We consider here 8 crystals with the wurtzite structure, whose elastic constant C13, lattice parameter c and Debye temperature were computed with r2SCAN in the unnamed code and are listed in the table that follows.

| crystal | C13 (GPa) | c (Å) | elastic Debye temperature (K) |
|---|---|---|---|
| AlP | 43.85 | 6.3534 | 559 |
| ZnS | 44.84 | 6.2452 | 360 |
| GaAs | 27.88 | 6.5867 | 348 |
| GaN | 95.05 | 5.1835 | 636 |
| InSb | 20.20 | 7.6106 | 199 |
| ZnO | 113.11 | 5.2111 | 399 |
| SiGe | 26.43 | 6.4546 | 478 |
| GePb | 22.25 | 7.3560 | 188 |

No crystal in the table exceeds ZnO in elastic constant C13 (113.11 GPa), and none falls below InSb (20.20 GPa). In most cases, the crystal with the larger lattice parameter c of a given pair is the one with the lower elastic constant C13. Compare GaAs with SiGe: the lattice parameter c is larger for GaAs (6.5867 Å, against 6.4546 Å), whereas the elastic constant C13 is higher (27.88 GPa, against 26.43 GPa).